### Overview of point defects in crystals that contain oxygen with calculated change in volume per atom, maximum atomic spin moment and maximum gap near the Fermi level

This table gives calculated values, not measured ones: the change in volume per atom, maximum atomic spin moment and maximum gap near the Fermi level of 12 point defects in crystals that contain oxygen, obtained with PBE in the unnamed code.

| crystal | crystal structure | defect | change in volume (%) | max. spin moment of an atom (μB) | max. gap near the Fermi level (eV) |
|---|---|---|---|---|---|
| SiO2 | P1 | B-doped, cell of 24 atoms | -6.06 | 0.26 | 5.319 |
| ZrHfTi2O8 | Pmm2 | P-doped, cell of 24 atoms | 15.42 | 0.45 | 0.755 |
| KSbO3 | R-3 | Ge-doped, cell of 40 atoms | -1.14 | 0.14 | 2.494 |
| MnAl2O4 | spinel | Bi-doped, cell of 56 atoms | 2.57 | 3.86 | 2.214 |
| SnO2 | P3_121 | 11.1% Ga | -2.48 | 0.20 | 1.781 |
| LaNbO4 | I4_1/a | Ti-doped, cell of 24 atoms | -0.60 | 0.14 | 3.973 |
| BaSr2MgGe2O8 | P-3m1 | P-doped, cell of 28 atoms | 4.49 | 0.30 | 2.251 |
| Sc2O3 | R-3c | 3.57% Pb | 1.23 | 0.14 | 2.229 |
| TiO2 | Fd-3m | 12.5% Yb | 5.44 | 0.93 | 3.156 |
| HfO2 | Pca2_1 | P-doped, cell of 24 atoms | 4.01 | 0.36 | 1.817 |
| HfGeO4 | I4_1/a | Bi-doped, cell of 24 atoms | 5.74 | 0.14 | 2.332 |
| Na2FeO4 | Cmcm | 25% Mg | -9.15 | 0.90 | 0.474 |

Of all entries, P-doped ZrHfTi2O8 reaches the largest change in volume per atom (15.42 %), while Na2FeO4 with 25% Mg shows the smallest (-9.15 %). Sorting by maximum atomic spin moment leaves the change in volume per atom without a recognizable pattern. For the 3 crystals that contain hafnium, the mean change in volume per atom comes to 8.39 %. The remaining crystals average -0.63 %.